### Sheets that contain germanium compared by mean nearest-neighbour distance, energy above the bulk and layer spacing

This entry covers 9 sheets that contain germanium. Their mean nearest-neighbour distance, energy above the bulk and layer spacing were calculated with MACE-MPA-0+D3(BJ), using MACE.

```
crystal         form  mean nearest-neighbour distance (Å)  energy above the bulk (J/m²)  layer spacing (Å)
GeSnSb4Te8  2 layers                               2.9732                         0.490            13.7180
GeSn2Se6    2 layers                               2.6438                         0.382             5.9669
Y2GeI2      2 layers                               2.9839                         0.330            10.2467
LaYGeI2     2 layers                               3.0675                         0.313            10.4681
Cr2SiGeTe6  4 layers                               2.5560                         0.469             6.6945
Hg2GeO4     2 layers                               1.8574                         0.698             3.0386
GeSnSe2S2   2 layers                               2.5159                         0.411             5.8877
Ge2CO2      4 layers                               1.8625                         0.790             6.2451
GeP         2 layers                               2.3584                         0.584             6.2987
```

Crystals with a larger mean nearest-neighbour distance mostly have a lower energy above the bulk. The tendency has exceptions. GeSnSb4Te8 and GeSnSe2S2 do not fit the tendency. The mean nearest-neighbour distance is 2.9732 Å for GeSnSb4Te8 and 2.5159 Å for GeSnSe2S2. The energy above the bulk is 0.490 J/m² for GeSnSb4Te8 and 0.411 J/m² for GeSnSe2S2, so the energy above the bulk of GeSnSb4Te8 is higher. The largest mean nearest-neighbour distance here is 3.0675 Å, for LaYGeI2. The smallest is 1.8574 Å, for Hg2GeO4.